The table covers 7 crystals of space group Pmm2. Its columns give the density of states near the Fermi level, formation energy, maximum atomic spin moment and degree of spin polarisation near the Fermi level. Every value comes from a calculation with PBEsol in SIESTA.

| crystal | DOS within 0.2 eV of the Fermi level (states/eV per atom) | formation energy (eV/atom) | max. spin moment of an atom (μB) | degree of spin polarisation (%) |
|---|---|---|---|---|
| VAgSeO | 0.42 | -0.793 | 1.85 | 73.3 |
| CaMn2CdBi4 | 0.50 | 0.017 | 3.92 | 3.9 |
| VAuSeO | 0.56 | -0.648 | 0.87 | 34.4 |
| Mn2FeCu4Pt | 0.58 | 0.042 | 3.60 | 29.6 |
| Fe2CoNi4Pt | 0.66 | -0.109 | 2.85 | 51.8 |
| Co3Ni2Cu3 | 1.17 | 0.114 | 1.59 | 70.0 |
| Co3Ni2Pd3 | 1.22 | 0.072 | 1.86 | 77.1 |

Where the formation energy is higher, the density of states near the Fermi level is mostly higher too. CaMn2CdBi4 is an exception. Its formation energy is higher than that of VAuSeO, 0.017 eV/atom against -0.648 eV/atom. Yet its density of states near the Fermi level is lower, 0.50 states/eV per atom against 0.56 states/eV per atom. Co3Ni2Cu3 has the highest formation energy in the table, at 0.114 eV/atom. VAgSeO has the lowest, at -0.793 eV/atom.